Listed below are the net spin moment per atom and density of states near the Fermi level of 16 crystals that contain cobalt. The numbers come from calculations with r2SCAN as the method and VASP as the code. Before these calculations, the crystal structures had been relaxed with PBEsol.

| crystal | structure | net moment per atom (μB) | DOS within 0.2 eV of the Fermi level (states/eV per atom) |
|---|---|---|---|
| GaCoRe2 | Heusler | 0.39 | 1.13 |
| CoNi2Cu | P3m1 | 0.77 | 0.95 |
| Co4N | P-43m | 1.06 | 0.90 |
| CoNi2Ir3Si3 | I-4m2 | 0.32 | 0.85 |
| Co2NiAg | R3m | 1.06 | 0.84 |
| Co4Rh | I4/m | 1.68 | 0.83 |
| Fe2CoPt2Ir3 | Pmm2 | 1.13 | 0.74 |
| Fe4CoNi3 | I4/mmm | 1.81 | 0.70 |
| Co2NiCu2 | P3m1 | 0.85 | 0.70 |
| FeCo2Pd | I4/mmm | 1.74 | 0.69 |
| FeCo2 | CdI2 type | 2.07 | 0.67 |
| TiCo | CsCl type | 0.45 | 0.61 |
| CoCu | Amm2 | 0.88 | 0.61 |
| CoRhAs | P-62m | 0.45 | 0.60 |
| MnCoNi3Pt3 | P-4m2 | 1.17 | 0.60 |
| Al4CoNiRh2 | P4/mmm | 0.04 | 0.41 |

Sorting by net spin moment per atom does not put the density of states near the Fermi level values into any recognisable order. In the density of states near the Fermi level column, the top value is found for GaCoRe2 and the bottom value for Al4CoNiRh2, 1.13 states/eV per atom and 0.41 states/eV per atom respectively. Not all of the crystals here are known to be makeable. Some exist only on paper, and the calculations do not settle the question.